Here are the maximum shift of a host atom and outward shift of the neighbours I calculated for 17 point defects in crystals that contain chlorine, using PET-OMat-S+D3(BJ) as implemented in UPET 0.3.1.

| crystal | crystal structure | defect | max. shift of a host atom (Å) | mean outward shift of neighbours (Å) |
|---|---|---|---|---|
| BaCl2 | fluorite | Ba vacancy, cell of 23 atoms | 0.048 | 0.05 |
| Cs2InAgCl6 | Fm-3m | Cs vacancy, cell of 29 atoms | 0.086 | 0.05 |
| ZnSiCl6 | R-3 | Zn vacancy, cell of 31 atoms | 0.110 | 0.05 |
| ZrNCl | R-3m | Zr vacancy, cell of 23 atoms | 0.116 | 0.08 |
| Li5BrCl4 | I4/mmm | Br-on-Cl antisite (site 1 of 2), cell of 50 atoms | 0.124 | 0.08 |
| K4ICl3 | Pm-3m | K vacancy (next to 6 Cl), cell of 31 atoms | 0.203 | 0.20 |
| Na3Li3I2Cl4 | P2/m | Na vacancy (next to 3 Cl and 3 I), cell of 23 atoms | 0.208 | −0.02 |
| KNaCl2 | P4/mmm | Cl vacancy (next to 4 K and 2 Na), cell of 31 atoms | 0.232 | 0.06 |
| CdSnCl6 | – | Cl-on-Sn antisite, sheet, cell of 32 atoms | 0.263 | 0.08 |
| TaI2Cl2 | Immm | I vacancy (site 2 of 2), cell of 29 atoms | 0.263 | 0.17 |
| K4Br3Cl | Im-3m | Br vacancy, cell of 31 atoms | 0.322 | 0.09 |
| HfNCl | R-3m | Cl-on-N antisite, +1.6% biaxial strain in the (0001) plane, cell of 24 atoms | 0.338 | 0.32 |
| BiTeCl | P6_3mc | Te vacancy, +1.6% biaxial strain in the (0001) plane, cell of 23 atoms | 0.372 | −0.20 |
| Li2Mo6P3Cl3 | Pm | Mo vacancy (site 2 of 6), cell of 27 atoms | 0.598 | −0.09 |
| HfCl4 | P2/c | Cl vacancy (1-fold site), cell of 29 atoms | 0.645 | 0.62 |
| Cu3TeS3Cl | R3m | Te vacancy, cell of 31 atoms | 0.720 | −0.31 |
| Cs2ScAgCl6 | Fm-3m | Ag-on-Cs antisite, cell of 30 atoms | 0.821 | −0.03 |

The maximum shift of a host atom ranges from 0.048 Å for the Ba vacancy in BaCl2 up to 0.821 Å for the Ag-on-Cs antisite in Cs2ScAgCl6. The maximum shift of a host atom and the outward shift of the neighbours do not seem to be connected in any obvious way here.